The minimum direct gap, electron affinity and ionisation energy of films with (100) faces, as calculated

Below, the minimum direct gap, electron affinity and ionisation energy are listed for 6 films with (100) faces. These values were obtained from calculations with PBEsol in GPAW 26.7.0.

| crystal | crystal structure | film | minimum direct gap (eV) | electron affinity (eV) | ionisation energy (eV) |
|---|---|---|---|---|---|
| SnO2(100) | P4_2/mnm | 11.9 Å | 1.490 | 6.580 | 8.1 |
| GeO2(100) | Pbcn | 4.3 Å | 2.048 | 6.136 | 8.2 |
| Ge2Sn(100) | C2/m | 12.6 Å, H-capped | 0.230 | 4.086 | 4.3 |
| Si5S2O8(100) | – | 10 Å, S at the surface | 1.480 | 3.828 | 4.4 |
| In3SbP2(100) | I-4m2 | 4.3 Å | 1.015 | 3.752 | 4.8 |
| ZrSe2(100) | Pca2_1 | 13.3 Å | 0.953 | 3.319 | 4.1 |

The ionisation energy and the electron affinity broadly rise together: the crystals with a higher ionisation energy mostly have a larger electron affinity. An exception is seen with In3SbP2(100) and Ge2Sn(100): In3SbP2(100) has the higher ionisation energy (4.8 eV against 4.3 eV), yet its electron affinity (3.752 eV) is smaller than that of Ge2Sn(100) (4.086 eV). Of all crystals listed, SnO2(100) has the largest electron affinity, at 6.580 eV, and ZrSe2(100) the smallest, at 3.319 eV.